Crystals of three elements, with computed formation energy, effective electron mass and minimum direct gap

The table below lists the formation energy, effective electron mass and minimum direct gap of 11 crystals of three elements, as calculated with MS-B86bl in VASP.

| crystal | formation energy (eV/atom) | electron mass (mₑ) | minimum direct gap (eV) |
|---|---|---|---|
| Zn3Te2Se (Imm2) | −0.4870 | 0.098 | 1.255 |
| RbCdF3 (cubic perovskite) | −2.3018 | 0.447 | 4.826 |
| SrMgO2 (P4/mmm) | −2.2599 | 0.282 | 2.201 |
| LiNbS3 (R3c) | −0.8564 | 0.809 | 1.295 |
| NaCdF3 (cubic perovskite) | −2.1284 | 0.478 | 4.780 |
| CsCdF3 (cubic perovskite) | −2.2960 | 0.427 | 4.568 |
| Si3SnO8 (Pmmm) | −2.1075 | 0.347 | 3.358 |
| Ca3SeS2 (P-3m1) | −2.1265 | 0.433 | 3.397 |
| Sr3SeS2 (P-3m1) | −2.1543 | 0.425 | 3.299 |
| Ba3SeS2 (P-3m1) | −2.1609 | 0.456 | 2.702 |
| CaSiAs2 (I-42d) | −0.5845 | 0.470 | 1.753 |

At one end of the range lies Zn3Te2Se, whose formation energy of −0.4870 eV/atom is the highest in the table. At the other end lies RbCdF3, with −2.3018 eV/atom. If the crystals are compared pairwise, the one with the larger minimum direct gap mostly has the lower formation energy.

The trend does not hold for Ca3SeS2 and SrMgO2: although Ca3SeS2 has the larger minimum direct gap of the two (3.397 eV against 2.201 eV), its formation energy of −2.1265 eV/atom is higher than the −2.2599 eV/atom of SrMgO2. The 3 crystals that contain cadmium have a mean formation energy of −2.2421 eV/atom, whereas the mean for the others is −1.5921 eV/atom.